Computed work function and density of states near the Fermi level across films with (110) faces

For 19 films with (110) faces, the work function and density of states near the Fermi level were calculated with PBE using CP2K, and the results are given below. Before these calculations, all structures had been relaxed with PBEsol.

| crystal | crystal structure | film | work function (eV) | DOS within 0.2 eV of the Fermi level (states/eV per atom) |
|---|---|---|---|---|
| Ga5Pt6Ge(110) | – | 10 Å, Ge at the surface | 4.822 | 0.39 |
| Li2GaRh(110) | F-43m | 6.3 Å | 3.690 | 0.25 |
| ZrHfZn(110) | I4mm | 4.5 Å | 4.209 | 1.54 |
| NiW(110) | – | 9 Å, W at the surface | 4.394 | 0.90 |
| PtRh(110) | P4/mmm | 11.6 Å | 5.440 | 1.78 |
| MnPtSb(110) | half-Heusler | 10.9 Å | 4.477 | 0.39 |
| Al2NiCu(110) | P4/mmm | 4.1 Å | 4.742 | 0.37 |
| LiIn(110) | – | 10 Å, Li at the surface | 3.341 | 0.42 |
| TiAlNiRu(110) | P4mm | 4.3 Å | 4.644 | 0.74 |
| ZrNbCN(110) | P4/mmm | 9.0 Å | 2.955 | 0.40 |
| TiTaSi4(110) | F222 | 4.1 Å | 4.241 | 0.69 |
| AuPt(110) | P4/mmm | 7.9 Å | 5.595 | 0.85 |
| TiN(110) | rock salt | 4.5 Å | 3.199 | 0.52 |
| AlGaIrRu(110) | P4mm | 6.3 Å | 4.906 | 0.90 |
| CoNiSi4(110) | C2/m | 10.8 Å | 4.985 | 0.42 |
| TaVC2(110) | P4/mmm | 6.5 Å | 3.891 | 0.65 |
| ZrTiSi4(110) | C2/m | 7.0 Å | 3.316 | 0.45 |
| AgAu5(110) | C2/m | 10.9 Å | 4.904 | 0.30 |
| HfCo2Si(110) | P4/mmm | 7.9 Å | 3.911 | 0.64 |

The largest work function in the table belongs to AuPt(110) (5.595 eV), the smallest to ZrNbCN(110) (2.955 eV). The data give no sign of a clear connection between work function and density of states near the Fermi level. A mean work function of 5.083 eV holds for the 4 crystals that contain platinum, and a mean of 4.089 eV for all others.